For 19 films with (100) faces, the mean nearest-neighbour distance and surface energy below were calculated with SevenNet-l3i5 in SevenNet.

| crystal | crystal structure | film | mean nearest-neighbour distance (Å) | surface energy (J/m²) |
|---|---|---|---|---|
| PdPtSiGe(100) | Pmn2_1 | 7.2 Å | 2.4316 | 1.04 |
| ZrO2(100) | P4_2/nmc | 7.2 Å | 2.0455 | 0.86 |
| TaVO4(100) | Cmmm | 13.2 Å | 1.9416 | 1.18 |
| ScCu2IN2(100) | I-4m2 | 6.1 Å | 2.1145 | 0.36 |
| RbO(100) | Immm | 4.2 Å | 2.0820 | 0.26 |
| SrTiO3(100) | I4/mcm | 11.0 Å | 2.0028 | 0.90 |
| BaPtSi3(100) | I4mm | 4.4 Å | 2.6200 | 0.55 |
| TiSiO4(100) | Cmmm | 9.4 Å | 1.7937 | 0.74 |
| TiRuO4(100) | Cmmm | 9.7 Å | 1.9321 | 1.05 |
| YRu2Si2(100) | I4/mmm | 8.3 Å | 2.4851 | 2.11 |
| SrNi2As2(100) | I4/mmm | 6.2 Å | 2.4727 | 0.84 |
| CuAgAs2S2(100) | Pmn2_1 | 5.8 Å | 2.2839 | 0.27 |
| Ti3MoN2(100) | Imm2 | 8.3 Å | 2.0327 | 1.76 |
| NbNi3(100) | I4/mmm | 5.4 Å | 2.5278 | 1.97 |
| VS2(100) | rutile | 14.2 Å | 2.2745 | −0.03 |
| HfO2(100) | P4_2/nmc | 14.1 Å | 2.0418 | 0.94 |
| Mn2AlB2(100) | Cmmm | 8.7 Å | 2.0031 | 2.68 |
| FeSbAs(100) | Pmn2_1 | 7.6 Å | 2.3936 | 0.83 |
| Ti5WC6(100) | C2/m | 6.4 Å | 2.1462 | 1.86 |

The mean nearest-neighbour distance gives no clear guide to the surface energy here. A near-equal mean nearest-neighbour distance (2.1145 Å against 2.1462 Å) does not give ScCu2IN2(100) and Ti5WC6(100) a similar surface energy. It is 0.36 J/m² for ScCu2IN2(100) and 1.86 J/m² for Ti5WC6(100). The highest surface energy belongs to Mn2AlB2(100), at 2.68 J/m², and the lowest surface energy to VS2(100), at −0.03 J/m².